The Debye temperature and shear modulus reported here for 14 crystals that contain titanium are calculated values. I obtained them with PET-OMat-S, as implemented in UPET, and list them in the table.

```
crystal	structure	elastic Debye temperature (K)	shear modulus (GPa)
TiMoN2	P-3m1	774.0	182
TiTaV2C4	C2/m	724.9	177
Hf2Ti5N7	C2/m	640.2	141
ZrTi2NbN4	P4/mmm	698.0	140
ZrTiPb2O6	P4/mmm	448.6	83
TiAlCoIr	P4mm	387.2	77
TiTaAl4	P2/m	463.2	73
Y2TiCuO6	P2_1/m	508.9	66
Ti4PdPt3Ge4	P-43m	316.5	56
MgTi4NiO8	F-43m	536.8	55
Ti3SiC4	P-43m	514.7	45
TiTaW2	P4/mmm	209.1	37
TiIrSi2	Pmmm	273.2	34
TiTa2Mo3	P4/mmm	209.8	29
```

I find the highest Debye temperature for TiMoN2 (774.0 K) and the lowest Debye temperature for TiTaW2 (209.1 K). As a rule, though not without exception, a crystal with a higher Debye temperature also has a higher shear modulus here. The trend breaks down for MgTi4NiO8 relative to ZrTiPb2O6. Its Debye temperature is higher, at 536.8 K against 448.6 K, but its shear modulus is lower, at 55 GPa against 83 GPa. I also find the opposite behaviour for Ti3SiC4 and TiAlCoIr, where the higher Debye temperature belongs to Ti3SiC4 (514.7 K, compared with 387.2 K for TiAlCoIr) but the shear modulus of Ti3SiC4, 45 GPa, is lower than the 77 GPa obtained for TiAlCoIr.